## Crystals that contain mercury: elastic constant C33, elastic constant C13, volume per atom and longitudinal speed of sound

The table lists the elastic constant C33, elastic constant C13, volume per atom and longitudinal speed of sound of 8 crystals that contain mercury, as calculated with PBE in Quantum ESPRESSO.

```
crystal           C33 (GPa)  C13 (GPa)  volume per atom (Å³)  longitudinal speed of sound (km/s)
HgSe (wurtzite)       71.39         28                  30.8                                2.82
Cd3HgSeS3 (P3m1)      80.09         35                  27.3                                3.61
Mg3HgSeS3 (P3m1)      82.77         35                  24.9                                4.44
Mg3HgS4 (P3m1)        81.43         38                  24.0                                4.73
Zn2CdHgS4 (P3m1)     112.36         40                  23.2                                4.14
MgZn2HgS4 (P3m1)     114.02         39                  22.5                                4.48
Be3HgS4 (P3m1)       198.36         41                  17.0                                5.58
LiHgO (P4/mmm)       232.36         23                  13.9                                3.32
```

Crystals with a higher elastic constant C13 tend to have a higher longitudinal speed of sound as well. An exception is formed by Zn2CdHgS4 and Mg3HgS4: the elastic constant C13 of Zn2CdHgS4 (40 GPa) is higher than that of Mg3HgS4 (38 GPa), yet its longitudinal speed of sound (4.14 km/s) is lower than that of Mg3HgS4 (4.73 km/s). Averaged over the 3 crystals that contain selenium, the longitudinal speed of sound is 3.62 km/s. For the other crystals the average is 4.45 km/s. With PBE, volumes usually come out slightly larger than measured, so that densities are slightly too low.